### Minimum direct gaps for a set of crystals that contain silicon

I ran rSCAN calculations in GPAW 26.7.0 for 12 crystals that contain silicon, and the table below gives the minimum direct gaps that came out of them. For the structures, I took the ones previously relaxed with PBE. Unlike the other columns, the mean atomic mass was not calculated but simply taken from the formula.

```json
[
  {"crystal": "SiO2 (I4_1/amd)", "mean atomic mass (u)": 20, "minimum direct gap (eV)": 7.338},
  {"crystal": "SiO2 (P4_12_12)", "mean atomic mass (u)": 20, "minimum direct gap (eV)": 6.156},
  {"crystal": "Si2N2O (Cmc2_1)", "mean atomic mass (u)": 20, "minimum direct gap (eV)": 5.451},
  {"crystal": "ZrSi3O8 (C222)", "mean atomic mass (u)": 25, "minimum direct gap (eV)": 5.124},
  {"crystal": "ZnSiN2 (R-3m)", "mean atomic mass (u)": 30, "minimum direct gap (eV)": 3.253},
  {"crystal": "Zn2SiGeN4 (P2_1)", "mean atomic mass (u)": 36, "minimum direct gap (eV)": 3.018},
  {"crystal": "HfTiSi2O8 (I-4m2)", "mean atomic mass (u)": 34, "minimum direct gap (eV)": 2.944},
  {"crystal": "Si2GeSnO8 (Immm)", "mean atomic mass (u)": 31, "minimum direct gap (eV)": 2.839},
  {"crystal": "TiSiC2 (R3m)", "mean atomic mass (u)": 25, "minimum direct gap (eV)": 1.636},
  {"crystal": "Si14GeC (P-42m)", "mean atomic mass (u)": 30, "minimum direct gap (eV)": 0.487},
  {"crystal": "ZnIn4SiN6 (Cm)", "mean atomic mass (u)": 53, "minimum direct gap (eV)": 0.343},
  {"crystal": "Si14GePb (P-42m)", "mean atomic mass (u)": 42, "minimum direct gap (eV)": 0.218}
]
```

Of all the crystals in the table, SiO2 (I4_1/amd) has the largest minimum direct gap, at 7.338 eV, while Si14GePb has the smallest, at 0.218 eV. The mean atomic mass tends to move opposite to the minimum direct gap, in the sense that crystals whose minimum direct gap is larger mostly have a lower mean atomic mass.

Not every pair fits, though. Zn2SiGeN4 has a minimum direct gap of 3.018 eV and Si14GeC one of 0.487 eV, so Zn2SiGeN4 is the one with the larger minimum direct gap, and still its mean atomic mass of 36 u is higher than the 30 u of Si14GeC. Averaged over the 6 crystals that contain oxygen, the minimum direct gap is 4.975 eV, compared with 1.492 eV for the rest. Keep in mind that these calculations say nothing about whether every one of these crystals can be made, and some are known only on paper.